# Crystals of three elements and their computed minimum direct gaps

For 10 crystals of three elements, we calculated minimum direct gaps with HSE06 as implemented in VASP, and the results are collected below. For the structures, we relied on a prior relaxation with PBEsol. Unlike the other columns, the mean atomic mass needs no calculation, since the formula fixes it.

```
crystal                    mean atomic mass (u)  minimum direct gap (eV)
Pb5Se4S (I4/mmm)                         138.39                     0.67
Pb7Se3S4 (R3m)                           129.68                     0.71
YbMg2Sb2 (P-3m1)                          93.04                     2.02
ScAuO2 (P6_3/mmc)                         68.48                     2.99
AlCuSe2 (I-42d)                           62.12                     2.27
SrZrO3 (cubic perovskite)                 45.37                     5.30
Al3InP4 (P-4m2)                           39.96                     2.28
Rb2NiF6 (Fm-3m)                           38.18                     4.42
Sc5AlN6 (Cm)                              27.98                     2.76
MgTiO3 (I4/mcm)                           24.03                     3.76
```

Of all entries, SrZrO3 has the largest minimum direct gap, at 5.30 eV, and Pb5Se4S the smallest, at 0.67 eV. There is a clear tendency in the table for a larger minimum direct gap to come with a lower mean atomic mass. The tendency does not hold for SrZrO3 and Sc5AlN6. The minimum direct gap is 5.30 eV for SrZrO3 and 2.76 eV for Sc5AlN6, while the mean atomic mass is 45.37 u and 27.98 u respectively, so the mean atomic mass of SrZrO3 is higher. If we split the table, the 3 crystals that contain selenium average 1.22 eV in minimum direct gap, the remaining ones 3.36 eV.